Niobium-doped crystals: change in volume per atom, density of states near the Fermi level and substitution energy

Here are 10 niobium-doped crystals with their change in volume per atom, density of states near the Fermi level and substitution energy. The values come from PBEsol calculations run in VASP 6.6.1.

```json
[
  {"crystal": "Cu", "crystal structure": "fcc", "defect": "Nb-doped, cell of 27 atoms", "change in volume (%)": 2.8, "DOS within 0.4 eV of the Fermi level (states/eV per atom)": 0.4, "substitution energy (eV)": 1.48},
  {"crystal": "TiCrP", "crystal structure": "P-62m", "defect": "Nb-doped, cell of 27 atoms", "change in volume (%)": 2.4, "DOS within 0.4 eV of the Fermi level (states/eV per atom)": 0.6, "substitution energy (eV)": 0.73},
  {"crystal": "TiSi", "crystal structure": "Cmmm", "defect": "Nb-doped, cell of 32 atoms", "change in volume (%)": 0.6, "DOS within 0.4 eV of the Fermi level (states/eV per atom)": 0.6, "substitution energy (eV)": 0.43},
  {"crystal": "Ti5Si3", "crystal structure": "P6_3/mcm", "defect": "Nb-doped, cell of 32 atoms", "change in volume (%)": 0.6, "DOS within 0.4 eV of the Fermi level (states/eV per atom)": 0.7, "substitution energy (eV)": 0.27},
  {"crystal": "W", "crystal structure": "bcc", "defect": "Nb-doped, cell of 32 atoms", "change in volume (%)": 0.3, "DOS within 0.4 eV of the Fermi level (states/eV per atom)": 0.5, "substitution energy (eV)": -0.34},
  {"crystal": "TaN", "crystal structure": "P-62m", "defect": "Nb-doped, cell of 36 atoms", "change in volume (%)": 0.0, "DOS within 0.4 eV of the Fermi level (states/eV per atom)": 0.1, "substitution energy (eV)": -0.04},
  {"crystal": "TaMoN2", "crystal structure": "P-6m2", "defect": "Nb-doped, cell of 36 atoms", "change in volume (%)": 0.0, "DOS within 0.4 eV of the Fermi level (states/eV per atom)": 0.4, "substitution energy (eV)": -0.15},
  {"crystal": "Ti3TaSi4", "crystal structure": "Pmmm", "defect": "Nb-doped, cell of 32 atoms", "change in volume (%)": -0.1, "DOS within 0.4 eV of the Fermi level (states/eV per atom)": 0.6, "substitution energy (eV)": -0.25},
  {"crystal": "HfMoN2", "crystal structure": "P-6m2", "defect": "Nb-doped, cell of 36 atoms", "change in volume (%)": -0.5, "DOS within 0.4 eV of the Fermi level (states/eV per atom)": 0.3, "substitution energy (eV)": 0.64},
  {"crystal": "Hf2TiCN2", "crystal structure": "P-3m1", "defect": "Nb-doped, cell of 24 atoms", "change in volume (%)": -0.8, "DOS within 0.4 eV of the Fermi level (states/eV per atom)": 0.3, "substitution energy (eV)": 1.07}
]
```

I don't see any clear relation between change in volume per atom and substitution energy in this table. The 3 crystals that contain tantalum have a mean substitution energy of -0.15 eV, the others one of 0.61 eV.

These are neutral defects, and the energies assume atoms are taken from or returned to the pure elements.